Crystals that contain nitrogen: minimum optical phonon frequency and band gap

For a first look at crystals that contain nitrogen, the table shows the minimum optical phonon frequency and band gap of 9 of them, as calculated with rVV10 in the unnamed code.

| crystal | structure | min. optical phonon at Γ (cm⁻¹) | band gap (eV) |
|---|---|---|---|
| YPbI2N | P-6m2 | -43.5 | 0.000 |
| InBN2 | Pmma | -162.9 | 0.161 |
| Al2B2PN3 | P-6m2 | -525.3 | 0.000 |
| FeBN2 | P-6m2 | -428.9 | 0.000 |
| Na2C2SN2O | Pm | 48.7 | 3.487 |
| BN | P-6m2 | 47.0 | 4.292 |
| AlN | P-6m2 | -116.8 | 1.870 |
| AlB2PN2 | Cm | -65.3 | 1.438 |
| InB2N3 | Fmm2 | -80.8 | 2.086 |

The highest minimum optical phonon frequency belongs to Na2C2SN2O (48.7 cm⁻¹), and the lowest to Al2B2PN3 (-525.3 cm⁻¹). There is a tendency here: a higher minimum optical phonon frequency usually goes along with a larger band gap. The trend is not followed by YPbI2N and AlN. The minimum optical phonon frequency of YPbI2N is higher (-43.5 cm⁻¹, against -116.8 cm⁻¹ for AlN), while the band gap of YPbI2N, at 0.000 eV, is smaller than the 1.870 eV of AlN. Phonon tables like this one list imaginary frequencies as negative values. Whenever one appears, the structure is not stable in this form.